This table gives calculated density and mean nearest-neighbour distance for 10 crystals of space group I4/mmm. The method is PBE+D3, and the calculations were done in CP2K. Unlike the other columns, the mean atomic mass needs no calculation. The formula fixes it.

```
crystal    mean atomic mass (u)  density (g/cm³)  mean nearest-neighbour distance (Å)
CaN2                      22.70             2.94                                1.629
Al2Ga                     41.23             4.14                                2.826
BaCu2S2                   65.71             5.73                                2.570
Zn2Ga                     66.83             7.16                                2.729
BaCu2Se2                  84.47             6.64                                2.675
Sb2TeS2                   87.05             5.55                                2.881
GaIn2                     99.79             6.90                                3.128
BaAg2Se2                 102.20             6.93                                2.897
Cs2NaBiI6                125.92             4.40                                3.339
BaAu2Se2                 137.84             9.53                                2.913
```

As a rule here, the mean nearest-neighbour distance is larger in crystals whose mean atomic mass is higher. BaCu2Se2 and Al2Ga go against this. Although BaCu2Se2 has the higher mean atomic mass of the two (84.47 u and 41.23 u), its mean nearest-neighbour distance of 2.675 Å is smaller than the 2.826 Å of Al2Ga. The mean nearest-neighbour distance ranges from 1.629 Å for CaN2 to 3.339 Å for Cs2NaBiI6. Consider BaCu2Se2 2.675 Å, BaAg2Se2 2.897 Å, BaAu2Se2 2.913 Å. Each step down the group brings a rise in the mean nearest-neighbour distance.